Density of states near the Fermi level and maximum atomic spin moment of point defects in crystals that contain iron

Below are calculated density of states near the Fermi level and maximum atomic spin moment for 6 point defects in crystals that contain iron. Method: revTPSS, program: VASP. Structures: relaxed earlier with PBE, then used as they were.

| crystal | crystal structure | defect | DOS within 0.4 eV of the Fermi level (states/eV per atom) | max. spin moment of an atom (μB) |
|---|---|---|---|---|
| Li2FeTe2 | P-4m2 | 25% W | 0.47 | 3.2 |
| FeRh | CsCl type | 25% Mn | 0.74 | 3.8 |
| Fe2As | P4/nmm | As vacancy, cell of 23 atoms | 0.83 | 2.7 |
| Fe3Co2Ni | P4/mmm | Au-doped, cell of 24 atoms | 0.79 | 2.8 |
| Al2FeB6 | R-3m | 25% Ge | 0.22 | 1.8 |
| Fe2Co3Ni3 | P-4m2 | 16.7% Pd | 0.78 | 2.9 |

The As vacancy in Fe2As has the highest density of states near the Fermi level in the table at 0.83 states/eV per atom, and Al2FeB6 with 25% Ge the lowest at 0.22 states/eV per atom. Within this table, knowing the density of states near the Fermi level doesn't help much in guessing the maximum atomic spin moment.